### Calculated effective electron mass and mean nearest-neighbour distance of crystals that contain lead

This table contains calculated effective electron mass and mean nearest-neighbour distance for 7 crystals that contain lead. Method: r2SCAN. Program: VASP 6.6.1.

| crystal | structure | electron mass (mₑ) | mean nearest-neighbour distance (Å) |
|---|---|---|---|
| HfPbO3 | Amm2 | 0.337 | 2.1012 |
| TiSnPb2O6 | P4/mmm | 0.304 | 2.1399 |
| NbPb2BiO6 | I4/m | 0.415 | 2.1514 |
| Ba2TiPbO6 | P4/mmm | 0.293 | 2.1895 |
| Mg2Pb2Te3Se | Fmm2 | 0.424 | 2.7745 |
| Pb2Sb2Te3S2 | Cm | 0.268 | 2.7786 |
| KPb2PCl2 | P-6m2 | 0.572 | 3.0195 |

The data give no consistent trend of mean nearest-neighbour distance with effective electron mass. Of all entries, KPb2PCl2 has the largest effective electron mass, 0.572 mₑ, and Pb2Sb2Te3S2 the smallest effective electron mass, 0.268 mₑ.